Table of ionisation energy and mean nearest-neighbour distance for sheets that contain boron

Calculated values of ionisation energy and mean nearest-neighbour distance for 9 sheets that contain boron follow. All runs used LDA in CP2K 2026.2.

| crystal | form | ionisation energy (eV) | mean nearest-neighbour distance (Å) |
|---|---|---|---|
| BN | 4 layers | 6.06 | 1.4374 |
| AlBN2 | single layer | 5.63 | 1.5236 |
| Al3BN4 | single layer | 5.59 | 1.6051 |
| B4P3N | single layer | 5.56 | 1.6330 |
| AlBP2 | single layer | 5.47 | 1.9479 |
| BP | single layer | 5.41 | 1.8339 |
| BAs | single layer | 5.02 | 1.9258 |
| AlBSb2 | single layer | 4.96 | 2.2327 |
| B2SbN | single layer | 4.66 | 1.6378 |

The mean nearest-neighbour distance tends to be smaller where the ionisation energy is higher. One exception: AlBP2 has a higher ionisation energy than B2SbN (5.47 eV against 4.66 eV), while its mean nearest-neighbour distance is larger (1.9479 Å against 1.6378 Å). AlBSb2 has the largest mean nearest-neighbour distance in the table (2.2327 Å), and BN has the smallest (1.4374 Å).